**Crystals of space group P-4m2: maximum zone-centre phonon frequency without LO shift and minimum optical phonon frequency**

The values in this table are calculated maximum zone-centre phonon frequency without LO shift and minimum optical phonon frequency for 18 crystals of space group P-4m2, obtained with PET-OMAD-S as implemented in UPET.

| crystal | max. phonon at Γ, no LO shift (cm⁻¹) | min. optical phonon at Γ (cm⁻¹) |
|---|---|---|
| Tl2Ge2Br3Cl3 | 210.24 | -103 |
| AlSb3P4 | 413.91 | -66 |
| CsBaInP2 | 275.34 | -41 |
| Cs2Pb2Br3Cl3 | 214.40 | -34 |
| GaIn5Bi6 | 117.87 | 24 |
| ZnPbTe2 | 158.36 | 27 |
| ZnHgSe2 | 203.68 | 34 |
| In4Sb3As | 194.37 | 38 |
| Zr2Al3Tl3 | 244.42 | 62 |
| Si3Pb | 439.25 | 73 |
| Al2Ga3InN6 | 756.38 | 88 |
| Zr2Al3In3 | 258.57 | 91 |
| Na2LiInP2 | 374.49 | 94 |
| Pt2BrN | 716.87 | 99 |
| Pt2NCl | 743.62 | 105 |
| GePbC2 | 638.76 | 122 |
| VSi5C6 | 884.97 | 146 |
| Si3C | 649.64 | 211 |

- Across the table, the maximum zone-centre phonon frequency without LO shift tends to be higher in crystals whose minimum optical phonon frequency is higher.
- The tendency does not hold for In4Sb3As and AlSb3P4. Although the minimum optical phonon frequency of In4Sb3As, 38 cm⁻¹, is higher than that of AlSb3P4, -66 cm⁻¹, its maximum zone-centre phonon frequency without LO shift of 194.37 cm⁻¹ is lower than the 413.91 cm⁻¹ of AlSb3P4.
- GaIn5Bi6 compared with Tl2Ge2Br3Cl3 gives a second exception. Its minimum optical phonon frequency is higher (24 cm⁻¹ against -103 cm⁻¹), and its maximum zone-centre phonon frequency without LO shift is nevertheless lower (117.87 cm⁻¹ against 210.24 cm⁻¹).

In this table, a negative phonon frequency stands for an imaginary one and indicates that the structure is unstable as given.